### Calculated mean nearest-neighbour distance and density for crystals of two elements

The mean nearest-neighbour distance and density of 10 crystals of two elements were calculated with PET-OMat-S, using UPET, and are given in the table. The mean atomic mass column comes from the formula, not from the calculations.

\begin{tabular}{lrrr}
\hline
crystal & mean atomic mass (u) & mean nearest-neighbour distance (Å) & density (g/cm³) \\
\hline
In2Ag (I4/mmm) & 113 & 3.0752 & 7.91 \\
Pt3Rh (Cu3Au type) & 172 & 2.7812 & 18.78 \\
TaW7 (P2/m) & 183 & 2.7543 & 18.60 \\
HfV2 (cubic Laves) & 93 & 2.7332 & 9.53 \\
AlAg (P4/nmm) & 67 & 2.7315 & 6.59 \\
Ru4Mo (P-6m2) & 100 & 2.6754 & 11.73 \\
Se3S5 (I4/mmm) & 50 & 2.6681 & 4.26 \\
MnZn6 (Cmmm) & 64 & 2.6285 & 6.92 \\
Ti3Se4 (P6\_3/m) & 66 & 2.5673 & 5.00 \\
NiTc (P4/nmm) & 78 & 2.5464 & 10.31 \\
\hline
\end{tabular}

The mean nearest-neighbour distance of In2Ag, 3.0752 Å, is the largest in the table. That of NiTc, 2.5464 Å, is the smallest. Crystals with a higher mean atomic mass mostly have a larger mean nearest-neighbour distance, with some exceptions. NiTc and Se3S5 go against this: NiTc has the higher mean atomic mass (78 u against 50 u) but the smaller mean nearest-neighbour distance (2.5464 Å against 2.6681 Å).